Transverse speed of sound and volume per atom of crystals of three elements

The table below lists the transverse speed of sound and volume per atom of 10 crystals of three elements, all calculated with MACE-MPA-0 in MACE 0.3.16.

```
crystal            transverse speed of sound (km/s)  volume per atom (Å³)
ZrMoN2 (P6_3/mmc)                              4.06                11.141
Sc2C3N6 (C2/m)                                 4.33                11.492
Pd2W3Si4 (C2/m)                                2.15                14.146
Zr3Hf2N5 (C2/m)                                3.67                12.006
TaNbW4 (Cmmm)                                  2.62                16.743
BaSrAl8 (C2/m)                                 2.97                22.928
MgGa2O4 (spinel)                               3.81                10.751
MnZnSe2 (P-6m2)                                1.62                23.705
NbMnN (I-4m2)                                  3.30                12.441
Cd4Te3Se (P-43m)                               1.48                35.020
```

In general, the volume per atom goes down as the transverse speed of sound goes up, although not in every case. One case that goes against this is Sc2C3N6 compared with MgGa2O4. With a transverse speed of sound of 4.33 km/s against 3.81 km/s, Sc2C3N6 has the higher transverse speed of sound, but its volume per atom of 11.492 Å³ is larger than the 10.751 Å³ of MgGa2O4.

The highest transverse speed of sound we found belongs to Sc2C3N6, at 4.33 km/s. The lowest belongs to Cd4Te3Se, at 1.48 km/s. The 4 crystals that contain nitrogen have a mean transverse speed of sound of 3.84 km/s, compared with 2.44 km/s for the others.